# Calculation record: band gaps of crystals of three elements

For 12 crystals of three elements, the band gaps were calculated with PW91, using PySCF, and are listed below. The crystal structures were relaxed beforehand with PBE. The mean atomic mass requires no calculation. It is fixed by the formula.

```
crystal           structure  mean atomic mass (u)  band gap (eV)
ZrSiO4             I4_1/amd                    31            4.5
NaNbO3                 Amm2                    33            2.1
Sc2GaN3               P-3m1                    34            0.8
MgAgF3     cubic perovskite                    38            2.1
BaTiO3                 P4mm                    47            1.7
In2AsP                 P3m1                    84            0.0
W2Si3Ge                Amm2                    87            0.0
Cs3Bi2Br9             P-3m1                   110            2.6
Cs2TeSe2             Cmc2_1                   110            0.7
Cs4Te5Se                 Cm                   125            0.4
LiSmHg2             Heusler                   140            0.0
Hg2TeS               P4/mmm                   140            0.0
```

Averaged over the 3 crystals that contain oxygen, the band gap is 2.8 eV. For the remaining crystals it is 0.7 eV. Across the table, the mean atomic mass mostly decreases as the band gap increases. Compared with Sc2GaN3, Cs3Bi2Br9 has a larger band gap (2.6 eV against 0.8 eV) but a mean atomic mass that is higher (110 u against 34 u). This pair runs against the tendency.